### Crystals that contain selenium: density and mean nearest-neighbour distance

We calculated the density and mean nearest-neighbour distance of 11 crystals that contain selenium. The method was r2SCAN0, and the program was the unnamed code. Unlike the other columns, the mean atomic mass is not computed. It is fixed by the composition.

```
crystal              density (g/cm³)  mean atomic mass (u)  mean nearest-neighbour distance (Å)
LiAlSe2 (I-42d)                  3.5                  48.0                               2.4255
Cu2Se (Pn-3m)                    4.9                  68.7                               2.2525
AlAgSe2 (P-4m2)                  5.0                  73.2                               2.4647
Cu8Se3O (F-43m)                  5.1                  63.4                               2.0821
ZnCu2SnSe3S (Cm)                 5.4                  72.5                               2.3704
Ga3CuAs2Se2 (P-4m2)              5.5                  72.6                               2.4253
ZnAg2SnSe3S (Cm)                 5.5                  83.6                               2.4542
GaAgSe2 (P-4m2)                  5.7                  83.9                               2.4764
Cu8SeO3 (F-43m)                  5.8                  52.9                               1.8919
Ga3AuAs2Se2 (P-4m2)              6.4                  89.2                               2.4549
ZnAu2SnSe3S (Cm)                 7.1                 105.9                               2.4302
```

- In this table, mean atomic mass and mean nearest-neighbour distance mostly rise together. A few crystals may depart from this.
- The trend does not hold for Cu2Se and LiAlSe2. Cu2Se has a higher mean atomic mass than LiAlSe2 (68.7 u and 48.0 u). Its mean nearest-neighbour distance of 2.2525 Å is still smaller than the 2.4255 Å of LiAlSe2.
- The mean nearest-neighbour distance of GaAgSe2 is the largest in this set, at 2.4764 Å. At the other end, Cu8SeO3 has a mean nearest-neighbour distance of 1.8919 Å.